HSE06@PBE calculations in GPAW give the minimum direct gaps of the 10 crystals that contain lead listed here. Relaxation of the structures was done separately, with PBE+D3(BJ). The formula alone fixes the mean atomic mass, so it is not a result of the calculations.

| crystal | minimum direct gap (eV) | mean atomic mass (u) |
|---|---|---|
| SiPbCl6 (P312) | 4.73 | 56.00 |
| ZnPb3O4 (I4mm) | 3.16 | 93.87 |
| ZrPbS2F2 (P4mm) | 2.83 | 66.76 |
| PbO (Pmn2_1) | 2.71 | 111.60 |
| ZnPb2I6 (P3m1) | 2.46 | 137.91 |
| SnPb3O4 (Pm) | 2.38 | 100.54 |
| K4PbSeC (R3m) | 1.73 | 64.94 |
| SrPbAsI (Pmm2) | 1.66 | 124.16 |
| ZnPbTeSe (R3m) | 1.28 | 119.79 |
| HgPbSe2 (R3m) | 1.11 | 141.43 |

At 4.73 eV, the minimum direct gap of SiPbCl6 is the largest in the table. At 1.11 eV, that of HgPbSe2 is the smallest. As a rule, where the mean atomic mass is higher, the minimum direct gap is smaller. Against this tendency, PbO has a higher mean atomic mass than K4PbSeC (111.60 u against 64.94 u) and yet a larger minimum direct gap (2.71 eV against 1.73 eV).